### Computed band gaps of crystals that contain selenium

Here we have 12 crystals that contain selenium, and the table gives their band gaps as we calculate them with r2SCAN0 in VASP. The geometry comes from another method: we relax each crystal structure with PBE+D3(BJ) before computing anything else. The formula alone fixes the mean atomic mass, so that column needs no calculation.

```
crystal,band gap (eV),mean atomic mass (u)
ScSbTe2Se (P2_1/m),1.96,100.18
Ga3InSeS3 (P3m1),2.98,62.39
ZrSe2 (CdI2 type),1.53,83.06
WMoSe2S2 (P3m1),1.38,83.64
W2SeS3 (P3m1),2.11,90.47
SiSeS (P3m1),2.23,46.37
GaSe (P6_3/mmc),2.67,74.35
Sc2Te2Se (R3m),2.03,84.82
Bi2Te2Se (R3m),1.49,150.43
ZrPtSe4 (P2/m),1.12,100.36
HfSnSeS3 (P3m1),2.14,78.73
PtSnSe2S2 (Pm),1.56,89.31
```

If we compare any two crystals, the one with the higher mean atomic mass most often has the smaller band gap. One exception shows up with ScSbTe2Se and WMoSe2S2: ScSbTe2Se has the higher mean atomic mass (100.18 u against 83.64 u), and still its band gap is larger, 1.96 eV against 1.38 eV. Of all these crystals, ZrPtSe4 shows the smallest band gap at 1.12 eV, while Ga3InSeS3 reaches 2.98 eV, the largest band gap here.